# Summary of elastic constant C44, elastic constant C11 and mean nearest-neighbour distance across crystals that contain nitrogen

Calculated elastic constant C44, elastic constant C11 and mean nearest-neighbour distance for 9 crystals that contain nitrogen are tabulated here. Method: SevenNet-0, program: SevenNet.

| crystal | structure | C44 (GPa) | C11 (GPa) | mean nearest-neighbour distance (Å) |
|---|---|---|---|---|
| AlBAsN | P3m1 | 34.23 | 203.2 | 1.7843 |
| Al4GaInN6 | P3m1 | 81.78 | 311.2 | 1.9280 |
| MgSc4ZnN4F4 | F-43m | 32.44 | 135.2 | 2.0720 |
| Ta4NbVN6 | P-6 | 86.13 | 338.2 | 2.0775 |
| TiGa3N4 | Pm-3m | 122.17 | 342.3 | 2.1399 |
| Nb2VCN2 | P-3m1 | 94.07 | 413.9 | 2.1418 |
| Nb4CN2 | I4/mmm | 57.98 | 443.7 | 2.1885 |
| TiNb2CN2 | P-6m2 | 90.48 | 454.7 | 2.2148 |
| Zr3CrN4 | Pm-3m | 81.43 | 527.9 | 2.2658 |

The elastic constant C11 and the mean nearest-neighbour distance tend to rise together, with some exceptions. AlBAsN and MgSc4ZnN4F4 run against this: AlBAsN has the higher elastic constant C11 (203.2 GPa against 135.2 GPa), yet its mean nearest-neighbour distance is smaller, 1.7843 Å against 2.0720 Å. The elastic constant C11 ranges from 135.2 GPa for MgSc4ZnN4F4 to 527.9 GPa for Zr3CrN4.